Below are 15 crystals that contain sulfur. Their band gaps come from calculations with HSEsol, run in VASP 6.6.1. The atomic positions and cell shapes had already been relaxed with PBE. The present calculations start from those structures. The mean atomic mass follows from the formula alone. No calculation of the crystal is needed for it.

```
crystal     structure  band gap (eV)  mean atomic mass (u)
Zn3WS6          Fm-3m           0.00                  57.2
TaS4           P4/mcc           0.00                  61.8
TaPbS2       P6_3/mmc           0.00                 113.1
Ge4Sn3S7         C2/m           0.00                  62.2
PbSnS2           R-3m           0.29                  97.5
Zn2Cd2TeS3       P3m1           0.37                  72.4
K3Bi2PS6        P-3m1           0.48                  63.2
ScTaPb2S6        Pmna           0.49                  83.3
BaZrS3       P6_3/mmc           0.63                  64.9
GaCuS2          I-42d           1.89                  49.3
Zn2SeS             Cm           2.55                  60.4
Zn2CdS3        Cmc2_1           2.68                  56.6
AlCuS2          I-42d           2.92                  38.7
Li4SiGeS6          Cm           3.35                  26.7
CaMgS2           R-3m           3.77                  32.1
```

It helps to look at a subset. Among the crystals, 3 contain tantalum. Their mean band gap is 0.16 eV, against 1.58 eV for the remaining ones. The band gap and the mean atomic mass tend to move in opposite directions. A crystal with a larger band gap usually has a lower mean atomic mass. ScTaPb2S6 and Zn3WS6 go against this tendency. ScTaPb2S6 has the larger band gap of the two (0.49 eV and 0.00 eV), but its mean atomic mass of 83.3 u is higher than that of Zn3WS6, which is 57.2 u.